We consider 7 crystals of space group Pmn2_1. Their net spin moment per atom and band gap on the k-point mesh were calculated with VASP 6.6.1 at the r2SCAN level and are listed below. Before the present calculations, all structures were relaxed with PBE+U. Gaps under 0.1 eV are given as zero. The mean atomic mass is included for reference. It is derived from the formula, not from the calculations.

```
crystal    mean atomic mass (u)  net moment per atom (μB)  gap on the k-point mesh (eV)
V2TlO5                     48.3                     0.125                           0.6
MnB4O7                     17.5                     0.417                           4.0
CsNbCo2O6                  44.0                     0.000                           1.4
VTl5O4                    113.7                     0.001                           0.0
Na5MnO4                    23.4                     0.400                           1.3
Na2MnSnO4                  35.5                     0.625                           0.8
VMnAgO5                    36.7                     0.375                           0.2
```

In general, a higher mean atomic mass goes together with a smaller net spin moment per atom. V2TlO5 and CsNbCo2O6 form an exception: with mean atomic mass values of 48.3 u and 44.0 u, the net spin moment per atom of V2TlO5 (0.125 μB) is larger than that of CsNbCo2O6 (0.000 μB). Averaged over the 4 crystals that contain manganese, the net spin moment per atom is 0.454 μB. For the remaining crystals the mean is 0.042 μB.